### Maximum shift of a host atom and maximum gap near the Fermi level of hydrogen interstitials in crystals that contain arsenic from calculation

For 9 hydrogen interstitials in crystals that contain arsenic, the maximum shift of a host atom and maximum gap near the Fermi level were calculated with PBE using GPAW 26.7.0 and are given below.

\begin{tabular}{lrrrr}
\hline
crystal & crystal structure & defect & max. shift of a host atom (Å) & max. gap near the Fermi level (eV) \\
\hline
Cs3SbAsI9 & P3m1 & H interstitial, cell of 29 atoms & 0.9 & 0.792 \\
LiBeAs & P4/nmm & H interstitial, cell of 49 atoms & 0.3 & 1.023 \\
Ga3AlAs4 & Amm2 & H interstitial, cell of 33 atoms & 0.5 & 0.476 \\
Al6AsP5 & Pmm2 & H interstitial, cell of 25 atoms & 0.9 & 0.933 \\
Al4As3P & Amm2 & H interstitial, cell of 33 atoms & 0.5 & 1.241 \\
Al3Ga3SbAs5 & Cm & H interstitial, cell of 25 atoms & 0.5 & 0.519 \\
AlAs & wurtzite & H interstitial, cell of 37 atoms & 0.5 & 1.548 \\
Al5GaAs6 & Cm & H interstitial, cell of 37 atoms & 0.5 & 1.023 \\
ScAlGa4As6 & Cm & H interstitial, cell of 37 atoms & 0.4 & 0.520 \\
\hline
\end{tabular}

For these crystals, the maximum shift of a host atom and the maximum gap near the Fermi level appear unrelated. Among these crystals, the maximum gap near the Fermi level is largest for the H interstitial in AlAs, at 1.548 eV, and smallest for the H interstitial in Ga3AlAs4, at 0.476 eV. A mean maximum gap near the Fermi level of 0.634 eV is found for the 4 crystals that contain gallium, against 1.107 eV for the remaining ones.